Calculated band gap and maximum atomic spin moment of crystals of three elements

Below are the band gap and maximum atomic spin moment of 6 crystals of three elements, as calculated using PBE+U in FLEUR MaX-R8.1. Structural relaxation was carried out separately, with PBE, prior to these calculations.

| crystal | band gap (eV) | max. spin moment of an atom (μB) |
|---|---|---|
| MnPbO4 (Cmmm) | 0.0 | 3.03 |
| MnSnO4 (Cmmm) | 0.0 | 2.97 |
| Cr2CdS4 (spinel) | 1.2 | 3.00 |
| Zn2NiO3 (P-3m1) | 1.3 | 1.77 |
| LuCrO3 (R-3c) | 3.0 | 2.58 |
| KMnF3 (cubic perovskite) | 4.0 | 4.50 |

The band gap shows no clear dependence on the maximum atomic spin moment in these results.